Work function, mean nearest-neighbour distance and density of states near the Fermi level of films that contain cadmium

Using GPAW with PBEsol, I obtained work function, mean nearest-neighbour distance and density of states near the Fermi level for 14 films that contain cadmium. These are listed in the table.

```
crystal,crystal structure,film,work function (eV),mean nearest-neighbour distance (Å),DOS within 0.2 eV of the Fermi level (states/eV per atom)
Cd2NF(11-20),R-3m,5.2 Å,4.7,2.24,0.47
MnCdSeS(11-20),R3m,7.6 Å,4.5,2.47,0.19
CdSnAsP(11-20),R3m,6.4 Å,5.1,2.55,0.34
CdNiSnPb(10-10),–,"7 Å, Pb at the surface",4.0,2.61,0.73
Ca3Al5Cd2Si5(11-20),–,"10 Å, Cd at the surface",4.7,2.63,0.48
CrCdTe2(010),R3m,8.9 Å,4.7,2.68,0.31
CdSn2As2(11-20),R-3m,8.1 Å,4.6,2.69,0.32
SrCaCdPt2(010),Imm2,5.8 Å,3.5,2.73,0.38
Li3Cd(110),Fm-3m,13.9 Å,3.3,2.80,0.49
InCd3(010),Immm,11.1 Å,3.8,2.91,0.32
NaScCdHg(110),P4mm,4.9 Å,3.1,2.93,0.98
Zr3Cd(111),Cu3Au type,10.1 Å,4.1,3.02,1.20
CaCdPb(10-10),P-62m,20.0 Å,3.3,3.06,0.30
CsCd2(110),–,"8 Å, Cd at the surface",3.0,3.60,0.92
```

The largest work function in the table belongs to CdSnAsP(11-20) (5.1 eV), the smallest to CsCd2(110) (3.0 eV). Crystals with a larger mean nearest-neighbour distance mostly have a smaller work function. Ca3Al5Cd2Si5(11-20) and MnCdSeS(11-20) are an exception. Ca3Al5Cd2Si5(11-20) has the larger mean nearest-neighbour distance (2.63 Å against 2.47 Å). Yet its work function is larger, at 4.7 eV against 4.5 eV. A pair with similar mean nearest-neighbour distance but distinct work function is CdSn2As2(11-20) (2.69 Å, 4.6 eV) and SrCaCdPt2(010) (2.73 Å, 3.5 eV). For the 3 crystals that contain tin, the work function averages 4.6 eV. For all other crystals in the table it averages 3.9 eV.